# Crystals that contain strontium: band gaps

This page gathers band gaps for 13 crystals that contain strontium. None of these numbers are measured. They come from LDA calculations run in PySCF 2.15.1. The geometries come from an earlier relaxation with r2SCAN. Unlike the other columns, the mean atomic mass is taken from the formula and not from the calculations.

| crystal | structure | band gap (eV) | mean atomic mass (u) |
|---|---|---|---|
| Sr2TiRuO6 | P4/mmm | 0.00 | 42 |
| SrAl2As2 | P6_3/mmc | 0.16 | 58 |
| SrCaTi2O6 | R3 | 3.59 | 32 |
| SrH2 | fluorite | 0.40 | 30 |
| SrSnO3 | cubic perovskite | 0.90 | 51 |
| SrAl2Bi2 | P6_3/mmc | 0.00 | 112 |
| SrSnO3 | I4/mcm | 1.53 | 51 |
| BaSrNb2O6 | P4/mmm | 0.00 | 51 |
| SrTiO3 | cubic perovskite | 1.72 | 37 |
| Sr2FeSnO6 | Fm-3m | 0.00 | 45 |
| SrF2 | P-62m | 6.60 | 42 |
| SrSe | rock salt | 2.37 | 83 |
| SrCa2Se3 | P-3m1 | 2.06 | 67 |

In this table there is no clear relation between mean atomic mass and band gap.